Using FLEUR at the LDA (VWN) level, the minimum direct gap and effective electron mass were worked out for 7 crystals that contain calcium, as the table shows. All crystal structures had been relaxed beforehand using PBE. No calculation was needed for the mean atomic mass, which followed from each formula.

| crystal | structure | mean atomic mass (u) | minimum direct gap (eV) | electron mass (mₑ) |
|---|---|---|---|---|
| Ca3ZnF8 | Cmmm | 28.13 | 4.9 | 0.64 |
| Ca3PbF8 | Pm-3m | 39.95 | 5.5 | 1.07 |
| CaTiO3 | cubic perovskite | 27.19 | 2.2 | 0.51 |
| CaMgTeSe | R3m | 67.74 | 1.7 | 0.17 |
| CaZrO3 | cubic perovskite | 35.86 | 3.5 | 0.51 |
| Ca2ZrSnO6 | P4/mmm | 38.61 | 2.9 | 0.32 |
| CaSnO3 | cubic perovskite | 41.36 | 2.2 | 0.20 |

Where the effective electron mass was larger, the minimum direct gap was usually larger too. The tendency did not hold for CaTiO3 and Ca2ZrSnO6. Although CaTiO3 had the larger effective electron mass, 0.51 mₑ against 0.32 mₑ, its minimum direct gap was smaller (2.2 eV against 2.9 eV).

The 4 crystals that contain oxygen had a mean minimum direct gap of 2.7 eV, the rest one of 4.0 eV. The minimum direct gap ranged from 1.7 eV for CaMgTeSe to 5.5 eV for Ca3PbF8.